## Table: densities of states near the Fermi level of crystals that contain scandium

Using FLEUR at the LDA (VWN) level, we calculated the densities of states near the Fermi level of 12 crystals that contain scandium. The values are listed below. Structural relaxation was done beforehand, with PBE. The mean atomic mass needs no calculation, since it follows from the formula alone.

```json
[
  {"crystal": "YbScSb4 (Amm2)", "mean atomic mass (u)": 117.5, "DOS within 0.2 eV of the Fermi level (states/eV per atom)": 0.74},
  {"crystal": "GdScSb4 (Amm2)", "mean atomic mass (u)": 114.9, "DOS within 0.2 eV of the Fermi level (states/eV per atom)": 0.65},
  {"crystal": "ScHf (Cmmm)", "mean atomic mass (u)": 111.7, "DOS within 0.2 eV of the Fermi level (states/eV per atom)": 2.03},
  {"crystal": "ScInSn (half-Heusler)", "mean atomic mass (u)": 92.8, "DOS within 0.2 eV of the Fermi level (states/eV per atom)": 1.06},
  {"crystal": "NaScSn (half-Heusler)", "mean atomic mass (u)": 62.2, "DOS within 0.2 eV of the Fermi level (states/eV per atom)": 0.26},
  {"crystal": "ScAlAs2 (R-3m)", "mean atomic mass (u)": 55.4, "DOS within 0.2 eV of the Fermi level (states/eV per atom)": 0.20},
  {"crystal": "Sc2RuBiO6 (R3)", "mean atomic mass (u)": 49.6, "DOS within 0.2 eV of the Fermi level (states/eV per atom)": 0.50},
  {"crystal": "Sc2Al3Fe (R-3m)", "mean atomic mass (u)": 37.8, "DOS within 0.2 eV of the Fermi level (states/eV per atom)": 0.96},
  {"crystal": "ScAlP2 (R-3m)", "mean atomic mass (u)": 33.5, "DOS within 0.2 eV of the Fermi level (states/eV per atom)": 0.15},
  {"crystal": "Sc5PN4 (C2/m)", "mean atomic mass (u)": 31.2, "DOS within 0.2 eV of the Fermi level (states/eV per atom)": 0.09},
  {"crystal": "ScTiN2 (Pmmn)", "mean atomic mass (u)": 30.2, "DOS within 0.2 eV of the Fermi level (states/eV per atom)": 0.32},
  {"crystal": "ScN (rock salt)", "mean atomic mass (u)": 29.5, "DOS within 0.2 eV of the Fermi level (states/eV per atom)": 0.03}
]
```

As the density of states near the Fermi level becomes higher, the mean atomic mass mostly becomes higher too, with some exceptions. Compare Sc2Al3Fe with NaScSn: Sc2Al3Fe has the higher density of states near the Fermi level (0.96 states/eV per atom against 0.26 states/eV per atom) but the lower mean atomic mass (37.8 u against 62.2 u).